VASP 6.6.1 calculations at the HSE06 level provide the ionisation energy and band gap listed here for 17 single layers that contain chlorine. PBE was used beforehand to relax the crystal structures.

| crystal | ionisation energy (eV) | band gap (eV) |
|---|---|---|
| InCl | 5.675 | 3.510 |
| Cu2Te4BrCl | 5.985 | 1.813 |
| AgPb4ClO4 | 6.362 | 3.849 |
| AuCl | 6.552 | 3.449 |
| CuCl | 6.878 | 3.312 |
| Pb3Br4Cl2 | 7.765 | 3.753 |
| CuAuCl2O4 | 7.811 | 1.827 |
| PbBrCl | 7.820 | 3.824 |
| MnCl2 | 7.836 | 4.753 |
| NiCl2 | 8.198 | 4.182 |
| BiCl3 | 8.501 | 4.317 |
| LiAlCl4 | 8.607 | 6.011 |
| CdHgCl4 | 8.654 | 3.953 |
| LiGaCl4 | 8.836 | 4.782 |
| GaCl3 | 8.991 | 5.337 |
| LiInCl4 | 9.060 | 4.889 |
| ScCl3 | 9.160 | 5.509 |

The largest band gap in the table belongs to LiAlCl4 (6.011 eV), the smallest to Cu2Te4BrCl (1.813 eV). Band gap and ionisation energy tend to rise together here: a higher ionisation energy mostly comes with a larger band gap. Compared with AgPb4ClO4, CuAuCl2O4 has the higher ionisation energy (7.811 eV against 6.362 eV), yet its band gap, at 1.827 eV against 3.849 eV, is smaller. Averaged over the 3 crystals that contain copper, the band gap is 2.317 eV. For the rest it is 4.437 eV.